# Electron affinity, ionisation energy and band gap for a set of films with (0001) faces

For 9 films with (0001) faces, the following table gives the electron affinity, ionisation energy and band gap as calculated with LDA in CP2K. The crystal structures come from an earlier relaxation with PBEsol.

| crystal | crystal structure | film | electron affinity (eV) | ionisation energy (eV) | band gap (eV) |
|---|---|---|---|---|---|
| Y2O3(0001) | R-3c | 14.9 Å | 1.3 | 3.80 | 2.51 |
| K3Sb(0001) | P6_3/mmc | 16.0 Å | 2.1 | 2.55 | 0.46 |
| AlGaO3(0001) | R-3 | 8.8 Å | 3.4 | 7.03 | 3.65 |
| Sc2O3(0001) | P-3m1 | 11.1 Å | 3.6 | 7.44 | 3.80 |
| InCu3O2(0001) | R-3m | 6.5 Å | 4.2 | 5.15 | 0.96 |
| Si3N4(0001) | P6_3/m | 7.3 Å | 4.3 | 6.20 | 1.88 |
| GaInO3(0001) | R-3 | 4.7 Å | 4.5 | 5.74 | 1.28 |
| In2S3(0001) | R-3c | 5.9 Å | 4.9 | 6.09 | 1.17 |
| Ge3N4(0001) | P6_3/m | 6.2 Å | 5.3 | 6.46 | 1.20 |

The band gap is largest for Sc2O3(0001), at 3.80 eV, and smallest for K3Sb(0001), at 0.46 eV. On the whole, the ionisation energy rises with the band gap, with some exceptions. Compared with In2S3(0001), Y2O3(0001) has a larger band gap, 2.51 eV against 1.17 eV, but an ionisation energy that is lower, 3.80 eV against 6.09 eV.